Maximum shift of a host atom, defect formation energy and gap between filled and empty levels of point defects in crystals that contain molybdenum

The table below gives the maximum shift of a host atom, defect formation energy and gap between filled and empty levels of 6 point defects in crystals that contain molybdenum. All values were obtained from r2SCAN calculations carried out in VASP.

\begin{tabular}{lrrrrr}
\hline
crystal & crystal structure & defect & max. shift of a host atom (Å) & defect formation energy (eV) & gap between filled and empty levels (eV) \\
\hline
MoPO5 & P4/n & Mo vacancy, cell of 27 atoms & 0.201 & 11.053 & 1.26 \\
MoS2 & – & Mo-on-S antisite, sheet, cell of 36 atoms & 0.112 & 8.150 & 0.52 \\
Ba2ZnMoO6 & Fm-3m & Zn vacancy, cell of 39 atoms & 0.061 & 6.503 & 0.00 \\
W2MoSi6 & C222 & H interstitial, cell of 37 atoms & 0.151 & 2.372 & 0.00 \\
WMo2Si6 & C222 & W-on-Mo antisite, cell of 36 atoms & 0.008 & 0.604 & 0.02 \\
Rb4MoS4 & P-43m & F interstitial, cell of 37 atoms & 0.120 & -4.385 & 0.00 \\
\hline
\end{tabular}

Broadly speaking, the defect formation energy follows the gap between filled and empty levels: where one is larger, the other is usually higher. This tendency is not without exceptions. The W-on-Mo antisite in WMo2Si6 has a larger gap between filled and empty levels than the Zn vacancy in Ba2ZnMoO6 (0.02 eV against 0.00 eV), yet its defect formation energy is lower (0.604 eV against 6.503 eV). Only neutral defects are considered, and atoms are taken from or returned to the pure elements.